The table lists elastic constant C44 and lattice thermal conductivity at 300 K for 6 crystals of space group P-3m1 that contain arsenic, all calculated with PET-OMAD-S in UPET.

```
crystal,C44 (GPa),lattice thermal conductivity at 300 K (W/(m K))
SrMg2As2,40.4,6
CaMg2As2,40.1,5
BaMg2As2,38.1,5
SrZn2As2,29.8,5
CaZn2As2,26.9,4
CaCd2As2,26.5,2
```

Sorting by elastic constant C44 roughly sorts by lattice thermal conductivity at 300 K as well, with a higher elastic constant C44 usually meaning a higher lattice thermal conductivity at 300 K. No steady trend in elastic constant C44 appears down the group, as the series CaMg2As2 40.1 GPa, SrMg2As2 40.4 GPa, BaMg2As2 38.1 GPa shows. Of all entries, SrMg2As2 comes out with the highest elastic constant C44 (40.4 GPa) and CaCd2As2 with the lowest elastic constant C44 (26.5 GPa).